## The formation energy and Poisson's ratio of crystals that contain vanadium

I ran SevenNet-0 calculations in SevenNet 0.13.0 for 8 crystals that contain vanadium, and the table below gives the formation energy and Poisson's ratio that came out of them. Unlike the other columns, the mean atomic mass was not calculated but simply taken from the formula.

| crystal | mean atomic mass (u) | formation energy (eV/atom) | Poisson's ratio |
|---|---|---|---|
| ScNb2VB4 (P1) | 40.6 | -0.727 | 0.328 |
| V6SiSn (Pm-3) | 56.6 | -0.245 | 0.355 |
| Zr7VN8 (P-3m1) | 50.1 | -1.283 | 0.328 |
| VWSiN (Pmm2) | 69.2 | -0.364 | 0.417 |
| VNiSi (half-Heusler) | 45.9 | -0.336 | 0.393 |
| VW3Si8 (Immm) | 68.9 | -0.422 | 0.356 |
| Ta2NbVC2 (P3m1) | 88.3 | -0.535 | 0.348 |
| V5Ir (Cmmm) | 74.5 | -0.277 | 0.409 |

The Poisson's ratio follows the formation energy fairly well, in the sense that crystals whose formation energy is higher mostly have a higher Poisson's ratio too. Not every pair fits, though. V6SiSn has a formation energy of -0.245 eV/atom and VWSiN one of -0.364 eV/atom, so V6SiSn is the one with the higher formation energy, and still its Poisson's ratio of 0.355 is lower than the 0.417 of VWSiN.